## Crystals of space group C2/m and their effective electron mass, mean nearest-neighbour distance and density

All entries are calculated values: the effective electron mass, mean nearest-neighbour distance and density of 7 crystals of space group C2/m, computed with PBEsol using GPAW 26.7.0.

```
crystal       electron mass (mₑ)  mean nearest-neighbour distance (Å)  density (g/cm³)
MgZn2CdSn2O8                0.19                                2.021             6.24
Zn2GeSn2O8                  0.28                                1.944             5.58
Na2ZnSnO4                   0.30                                2.162             5.34
K4AgAuAs2                   0.31                                2.937             4.41
In2Si2O7                    0.35                                1.730             4.97
AlInCu2O4                   0.51                                1.895             5.84
CuCrO2                      0.90                                1.882             5.81
```

The density ranges from 4.41 g/cm³ for K4AgAuAs2 to 6.24 g/cm³ for MgZn2CdSn2O8. Within this set, the mean nearest-neighbour distance gives no useful indication of the density.